# Reading a table of crystals of space group Pm that contain phosphorus: minimum direct gaps

Consider the following 11 crystals of space group Pm that contain phosphorus. Their minimum direct gaps were calculated using GPAW 26.7.0 at the PBE0@PBE level, and the results are given in the table. It should be borne in mind that the atomic positions and cell shapes come from a prior relaxation with PBEsol. The mean atomic mass is simply worked out from the formula, and so stands apart from the calculated values.

| crystal | mean atomic mass (u) | minimum direct gap (eV) |
|---|---|---|
| Cs2PNO6 | 40.68 | 5.873 |
| Ga5InAs3P3 | 65.09 | 2.163 |
| AlInAsP | 61.92 | 2.393 |
| Al3Ga2InP6 | 43.42 | 2.857 |
| Al5GaP6 | 32.54 | 2.914 |
| Al2Ga2AsP3 | 45.16 | 2.715 |
| Ga3InAs3P | 72.47 | 1.628 |
| GaIn2BP4 | 54.26 | 1.617 |
| Al3InP4 | 39.96 | 3.200 |
| AlGa3SbAs2P | 67.34 | 1.892 |
| AlGaIn6P8 | 64.59 | 2.206 |

The minimum direct gap and the mean atomic mass broadly move in opposite directions: the crystals with a larger minimum direct gap are, for the most part, those with a lower mean atomic mass. Compare Ga5InAs3P3 with GaIn2BP4. The minimum direct gap of Ga5InAs3P3 is larger (2.163 eV against 1.617 eV), while its mean atomic mass is higher (65.09 u against 54.26 u).